## Calculated density, formation energy and volume per atom of crystals of space group Pmm2 that contain silicon

Listed below are the density, formation energy and volume per atom of 6 crystals of space group Pmm2 that contain silicon. None of the values is taken from experiment: each was calculated with PBE, with the unnamed plane-wave code used for the runs.

\begin{tabular}{lrrr}
\hline
crystal & density (g/cm³) & formation energy (eV/atom) & volume per atom (Å³) \\
\hline
Zr2WMoSi4Ge4 & 7.52 & -0.242 & 15.92 \\
ZrTiMo2Si4 & 5.83 & -0.326 & 15.78 \\
Co2NiRuSi8 & 5.14 & -0.405 & 13.51 \\
Co2PtRuSi8 & 6.20 & -0.412 & 14.25 \\
Zr5Ta3Si8 & 7.25 & -0.419 & 17.51 \\
Zr3HfSi4 & 6.44 & -0.540 & 18.19 \\
\hline
\end{tabular}

The volume per atom ranges from 13.51 Å³ for Co2NiRuSi8 to 18.19 Å³ for Zr3HfSi4. As a rule, though not without exceptions, the density is higher for those crystals whose volume per atom is larger. The trend does not hold for Zr3HfSi4 and Zr2WMoSi4Ge4: although Zr3HfSi4 has the larger volume per atom of the two (18.19 Å³ against 15.92 Å³), its density of 6.44 g/cm³ is lower than the 7.52 g/cm³ of Zr2WMoSi4Ge4. The density is obtained as the mean atomic mass divided by the volume per atom. With the mass in u and the volume in Å³, the quotient is multiplied by 1.6605 to give g/cm³. With volume per atom values of 15.92 Å³ and 15.78 Å³, Zr2WMoSi4Ge4 and ZrTiMo2Si4 are nearly matched, but the density of Zr2WMoSi4Ge4 (7.52 g/cm³) differs clearly from that of ZrTiMo2Si4 (5.83 g/cm³).